**Data on change in volume per atom, density of states near the Fermi level and distance to the site's neighbours for point defects in crystals that contain oxygen**

Calculations with PBEsol in VASP give the change in volume per atom, density of states near the Fermi level and distance to the site's neighbours of 8 point defects in crystals that contain oxygen, collected in the table.

```
crystal,crystal structure,defect,change in volume (%),DOS within 0.4 eV of the Fermi level (states/eV per atom),mean distance to neighbours (Å)
BaBiO3,C2/m,25% As,-6.2,0.0,1.889
Ba2YCu3O7,Pmmm,14.3% N,0.4,0.6,1.895
RhIrO4,Pmn2_1,6.25% N,0.2,0.5,1.897
RuO2,rutile,25% N,0.4,0.8,1.911
LiTiO2,R-3m,"Zn-doped, cell of 28 atoms",1.3,0.4,2.095
Ti2CO,R-3m,12.5% Hf,3.1,0.4,2.195
CaCd3O4,P4/mmm,8.33% Sb,2.0,0.1,2.333
TiHClO,Pmm2,25% Te,6.0,0.5,2.486
```

With 6.0 %, TiHClO with 25% Te shows the largest change in volume per atom. BaBiO3 with 25% As shows the smallest, with -6.2 %. Crystals with a larger distance to the site's neighbours tend to have a larger change in volume per atom as well. RhIrO4 with 6.25% N departs from this trend: its distance to the site's neighbours of 1.897 Å exceeds the 1.895 Å of Ba2YCu3O7 with 14.3% N, yet its change in volume per atom of 0.2 % is smaller than the 0.4 % of Ba2YCu3O7 with 14.3% N. For the 3 crystals that contain titanium, the change in volume per atom averages 3.5 %, compared with -0.6 % for the rest. Although BaBiO3 with 25% As and RuO2 with 25% N share almost the same distance to the site's neighbours (1.889 Å, 1.911 Å), their changes in volume per atom differ clearly, at -6.2 % and 0.4 %.